Table of work function and density of states near the Fermi level for single layers that contain sulfur

I calculated the work function and density of states near the Fermi level of 8 single layers that contain sulfur with LDA, using GPAW 26.7.0, and collected the results in the table below. All structures come from an earlier relaxation with PBEsol, and I used them as they were.

```
crystal   work function (eV)  DOS within 0.2 eV of the Fermi level (states/eV per atom)
Ti2SeS3                5.829                                                       0.19
TiSeS                  5.729                                                       0.24
WSnSe2S2               5.537                                                       0.32
TaSnS4                 5.756                                                       0.42
TaMoS4                 6.236                                                       0.45
VSn2S6                 6.109                                                       0.45
NbWS4                  6.197                                                       0.46
NbMoS4                 6.309                                                       0.49
```

Of all the crystals here, NbMoS4 has the largest work function (6.309 eV) and WSnSe2S2 the smallest work function (5.537 eV). On the whole, a higher density of states near the Fermi level goes with a larger work function in this table. WSnSe2S2 has a higher density of states near the Fermi level than Ti2SeS3 (0.32 states/eV per atom against 0.19 states/eV per atom), yet its work function is smaller (5.537 eV against 5.829 eV). I split the table into the 3 crystals that contain selenium and the others. The mean work function is 5.698 eV for the first group and 6.121 eV for the second.